Density and lattice parameter a in a set of crystals of space group Imm2 that contain selenium

Below are 6 crystals of space group Imm2 that contain selenium. Their density and lattice parameter a come from r2SCAN+rVV10 calculations carried out in VASP 6.6.1. The formula alone fixes the mean atomic mass, so this column is not a calculated result.

| crystal | density (g/cm³) | mean atomic mass (u) | a (Å) |
|---|---|---|---|
| TaW3Se8 | 8.988 | 113.7 | 3.3418 |
| WMoSn2Se8 | 6.863 | 95.7 | 3.5339 |
| Nb2WMoSe8 | 7.061 | 91.4 | 3.3849 |
| VMo3Se8 | 6.545 | 80.9 | 3.3129 |
| TiMo3Se8 | 6.374 | 80.6 | 3.3406 |
| WMo3Se2S6 | 6.060 | 68.5 | 3.2095 |

A higher mean atomic mass tends to go with a larger lattice parameter a in this table. TaW3Se8 and WMoSn2Se8 go against this tendency: TaW3Se8 has the higher mean atomic mass (113.7 u against 95.7 u), yet its lattice parameter a, 3.3418 Å, is smaller than that of WMoSn2Se8, 3.5339 Å. Of all entries, WMoSn2Se8 has the largest lattice parameter a (3.5339 Å) and WMo3Se2S6 has the smallest (3.2095 Å).